**Current results on mean nearest-neighbour distance and effective electron mass for crystals that contain magnesium**

Below are the mean nearest-neighbour distance and effective electron mass for 12 crystals that contain magnesium. I obtained every value from r2SCAN calculations run in the unnamed plane-wave code.

```
crystal              mean nearest-neighbour distance (Å)  electron mass (mₑ)
MgGePN (P3m1)                                       2.02                 0.3
MgSiN2 (I-42d)                                      1.84                 0.4
Mg4ZnCd2O7 (Cm)                                     2.09                 0.3
MgAg2GeSe2S2 (Fmm2)                                 2.38                 0.2
MgZrAl2O6 (R32)                                     1.91                 0.8
MgBi2O6 (C2/m)                                      2.02                 0.2
MgSe (rock salt)                                    2.74                 0.3
MgSb2O6 (C2/m)                                      1.93                 0.3
MgCd3HgSe5 (Cm)                                     2.62                 0.1
Mg2HfGeO6 (R3)                                      1.95                 0.5
Mg4Cd3O7 (C2/m)                                     2.11                 0.3
Mg3Al2SnO8 (Cm)                                     1.92                 0.4
```

On the whole, a smaller effective electron mass is mostly found in the crystals whose mean nearest-neighbour distance is larger. The trend does not hold for MgSe and MgBi2O6. Although the mean nearest-neighbour distance of MgSe is larger (2.74 Å compared with 2.02 Å), its effective electron mass of 0.3 mₑ is larger than the 0.2 mₑ of MgBi2O6. The mean nearest-neighbour distance of MgZrAl2O6, 1.91 Å, is close to that of Mg3Al2SnO8, 1.92 Å. The effective electron mass is not, since I get 0.8 mₑ and 0.4 mₑ. MgSe comes out with the largest mean nearest-neighbour distance in the table, 2.74 Å, while the smallest mean nearest-neighbour distance, 1.84 Å, belongs to MgSiN2. These results do not establish that all of the crystals can be made. Some of them exist so far only on paper.